### Crystals that contain tantalum: density, formation energy and density of states near the Fermi level

Calculations with PBE in VASP provide the density, formation energy and density of states near the Fermi level of the 6 crystals that contain tantalum gathered in the table below.

```
crystal	density (g/cm³)	formation energy (eV/atom)	DOS within 0.2 eV of the Fermi level (states/eV per atom)
TiTaRe2 (P2/m)	15.8	-0.28	0.52
TiTa3C4 (C2/m)	12.1	-0.75	0.31
Ta3Ge5 (Pmmm)	11.0	-0.01	0.48
ZrTaSiGe (Pmmm)	8.8	-0.34	0.45
Ta2SbPS2 (Cm)	8.2	-0.59	0.34
TaNbO4 (I-4m2)	7.8	-2.57	0.25
```

- The densities of states near the Fermi level range from 0.25 states/eV per atom for TaNbO4 up to 0.52 states/eV per atom for TiTaRe2.
- The formation energy broadly follows the density of states near the Fermi level, so that crystals whose density of states near the Fermi level is higher tend to have a formation energy that is higher too.
- Compare TiTaRe2 and Ta3Ge5. Although the density of states near the Fermi level of TiTaRe2 is higher (0.52 states/eV per atom against 0.48 states/eV per atom), its formation energy (−0.28 eV/atom) is lower than the −0.01 eV/atom of Ta3Ge5.